### Results for crystals with the Heusler structure that contain tin: lattice parameter a and Young's modulus

We calculate the lattice parameter a and Young's modulus of 7 crystals with the Heusler structure that contain tin with LDA, using GPAW, and collect the values in the table below.

```
crystal  a (Å)  Young's modulus (GPa)
ScPd2Sn  6.429                    100
AlFe2Sn  5.861                    265
Ni2AgSn  6.016                    103
MgNi2Sn  6.013                    151
ScNi2Sn  6.099                    161
TiNi2Sn  5.971                    120
YAg2Sn   6.826                     58
```

The Young's modulus ranges from 58 GPa for YAg2Sn to 265 GPa for AlFe2Sn. Where the Young's modulus is higher, the lattice parameter a is mostly smaller. The tendency does not hold between ScNi2Sn and TiNi2Sn: the Young's modulus is 161 GPa for ScNi2Sn and 120 GPa for TiNi2Sn, but the lattice parameter a is 6.099 Å for ScNi2Sn and 5.971 Å for TiNi2Sn, so ScNi2Sn has the larger lattice parameter a.